Table of computed elastic constant C33, longitudinal speed of sound and elastic constant C11 for crystals of two elements

Below we give the elastic constant C33, longitudinal speed of sound and elastic constant C11 for 16 crystals of two elements, as calculated with HSE06 in the unnamed plane-wave code. Unlike the other columns, the mean atomic mass is not a calculated result. It follows from the formula alone.

| crystal | C33 (GPa) | mean atomic mass (u) | longitudinal speed of sound (km/s) | C11 (GPa) |
|---|---|---|---|---|
| GeO2 (I-42d) | 57 | 35 | 4.00 | 65.96 |
| PdPb (NiAs type) | 145 | 157 | 3.18 | 105.44 |
| Pd3Se2 (R32) | 152 | 95 | 4.08 | 145.31 |
| In2Ni (P4/mmm) | 160 | 96 | 4.18 | 153.85 |
| Ti2In (P6_3/mmc) | 263 | 70 | 5.67 | 217.67 |
| TiCu2 (P6/mmm) | 266 | 58 | 5.46 | 249.87 |
| Al5Mo (R32) | 296 | 38 | 7.81 | 229.21 |
| Cr2Al (I4/mmm) | 309 | 44 | 8.05 | 418.76 |
| Al3Co2 (P-3m1) | 313 | 40 | 7.31 | 270.61 |
| Al3Rh (P6_3/mmc) | 327 | 46 | 6.83 | 253.65 |
| Ni4W (I4/m) | 346 | 84 | 5.66 | 360.14 |
| NbO2 (I4_1/a) | 410 | 42 | 7.95 | 430.15 |
| NbGe2 (P6_222) | 427 | 79 | 6.31 | 306.55 |
| Ti3N2 (R-3m) | 481 | 34 | 9.28 | 471.71 |
| FeSi2 (P4/mmm) | 527 | 37 | 8.97 | 418.92 |
| TaN (WC type) | 913 | 97 | 6.99 | 720.05 |

The elastic constant C11 ranges from 65.96 GPa for GeO2 to 720.05 GPa for TaN. A higher elastic constant C33 mostly goes with a higher elastic constant C11 in this set. Compared with Cr2Al, Al3Rh has a higher elastic constant C33 (327 GPa against 309 GPa), yet a lower elastic constant C11 (253.65 GPa against 418.76 GPa), contrary to the trend.